### Crystals that contain cobalt compared by volume per atom, maximum atomic spin moment and density

Using PBEsol in the unnamed plane-wave code, we obtained the volume per atom, maximum atomic spin moment and density of 10 crystals that contain cobalt. The table shows them.

| crystal | structure | volume per atom (Å³) | max. spin moment of an atom (μB) | density (g/cm³) |
|---|---|---|---|---|
| FeCo3B4 | Pm | 7.6 | 0.8 | 7.572 |
| Fe3Co2 | I4/mmm | 11.0 | 2.7 | 8.601 |
| CoW | CsCl type | 13.1 | 1.3 | 15.405 |
| Co3InN | Pm-3m | 10.9 | 0.8 | 9.319 |
| CdCoO2 | P4/nmm | 11.2 | 2.4 | 7.528 |
| CoCu | CsCl type | 10.9 | 1.4 | 9.362 |
| AlCoCuRu | P4mm | 12.1 | 1.1 | 8.629 |
| CoIr2Ru | Cm | 13.0 | 1.1 | 17.337 |
| Nd2CoO4 | I4/mmm | 12.5 | 2.7 | 7.794 |
| FeCo | CsCl type | 11.0 | 2.7 | 8.663 |

Fe3Co2 and AlCoCuRu have nearly the same density, 8.601 g/cm³ and 8.629 g/cm³. Their maximum atomic spin moments differ clearly: 2.7 μB and 1.1 μB. No clear trend connects the density with the maximum atomic spin moment in this set.